# Crystals of space group P4/mmm: elastic constant C44, maximum zone-centre phonon frequency without LO shift and Fermi velocity

Below are elastic constant C44, maximum zone-centre phonon frequency without LO shift and Fermi velocity of 6 crystals of space group P4/mmm. The values come from PW91 calculations run in SIESTA 5.4.2.

```
crystal  C44 (GPa)  max. phonon at Γ, no LO shift (cm⁻¹)  mean Fermi velocity (×10⁵ m/s)
LaZnPt2       24.3                                178.31                           6.317
Ta2Cu         44.4                                238.22                           4.522
TaVC2        183.1                                675.94                           5.147
TaNbC2       187.4                                610.48                           8.455
LiLaAg2       25.2                                217.93                           5.154
Al2NiRu      112.8                                378.39                           5.187
```

A higher elastic constant C44 generally goes with a higher maximum zone-centre phonon frequency without LO shift, though not in every case. TaNbC2 and TaVC2 go against this tendency. TaNbC2 has the higher elastic constant C44 (187.4 GPa against 183.1 GPa), yet its maximum zone-centre phonon frequency without LO shift is lower: 610.48 cm⁻¹ against 675.94 cm⁻¹. Mean elastic constant C44: 138.3 GPa for the 3 crystals that contain tantalum, 54.1 GPa for the rest.